**Crystals of space group Amm2 that contain silicon: formation energy, volume per atom and density**

The table lists the formation energy, volume per atom and density of 9 crystals of space group Amm2 that contain silicon, calculated with PBEsol in Quantum ESPRESSO 7.5. No calculation is needed for the mean atomic mass: the formula gives it.

```
crystal       mean atomic mass (u)  formation energy (eV/atom)  volume per atom (Å³)  density (g/cm³)
Au4SiPbP4                      115                      -0.031                  19.8            9.615
Ta2Mo2Si5Ge3                    76                      -0.406                  14.4            8.770
Nb2Mo2Si5Ge3                    61                      -0.452                  14.4            7.070
TiNbSi4                         42                      -0.588                  14.3            4.913
Ta2VRu3Si3                      89                      -0.616                  14.0           10.511
Pd5PtSi3                        90                      -0.763                  14.0           10.700
Hf2Ru3MoSi3                     93                      -0.787                  14.8           10.509
Zr2Ru3MoSi3                     74                      -0.793                  14.9            8.231
ZnSiO3                          28                      -2.230                  13.0            3.603
```

Of all entries, Pd5PtSi3 has the highest density, at 10.700 g/cm³, while ZnSiO3 has the lowest, at 3.603 g/cm³. Crystals with a higher density mostly have a higher mean atomic mass as well. Ta2VRu3Si3 goes against this: its density is higher than that of Au4SiPbP4 (10.511 g/cm³ against 9.615 g/cm³), yet its mean atomic mass is lower (89 u against 115 u). Volume per atom is 19.8 Å³ for Au4SiPbP4 and 14.0 Å³ for Ta2VRu3Si3. This difference is why Au4SiPbP4 is less dense despite its heavier atoms. Mean density: 9.750 g/cm³ for the 3 crystals that contain ruthenium, 7.445 g/cm³ for the rest.